Net spin moment per atom and volume per atom for a set of crystals of space group P-31m

Below are 6 crystals of space group P-31m with their net spin moment per atom and volume per atom, as calculated using VASP 6.6.1 with rev-vdW-DF2. Unlike the other columns, the mean atomic mass is taken from the formula rather than calculated.

| crystal | net moment per atom (μB) | volume per atom (Å³) | mean atomic mass (u) |
|---|---|---|---|
| NbMnI6 | 0.50 | 35.00 | 114 |
| NbMnCl6 | 0.50 | 24.38 | 45 |
| NbMnBr6 | 0.50 | 28.57 | 78 |
| TiCl3 | 0.25 | 22.33 | 39 |
| TiV2S6 | 0.12 | 17.33 | 38 |
| ZrTiCl6 | 0.07 | 24.92 | 44 |

The largest volume per atom in the table belongs to NbMnI6 (35.00 Å³), the smallest to TiV2S6 (17.33 Å³). Crystals with a higher mean atomic mass mostly have a larger volume per atom as well, though not in every case. One exception: NbMnCl6 has the higher mean atomic mass (45 u against 44 u for ZrTiCl6), yet its volume per atom (24.38 Å³) is smaller than that of ZrTiCl6 (24.92 Å³). The series NbMnCl6 24.38 Å³, NbMnBr6 28.57 Å³, NbMnI6 35.00 Å³ replaces one element by the next one down its group, and volume per atom grows at each step. Averaged over the 3 crystals that contain niobium, the volume per atom is 29.32 Å³, against 21.53 Å³ for the rest.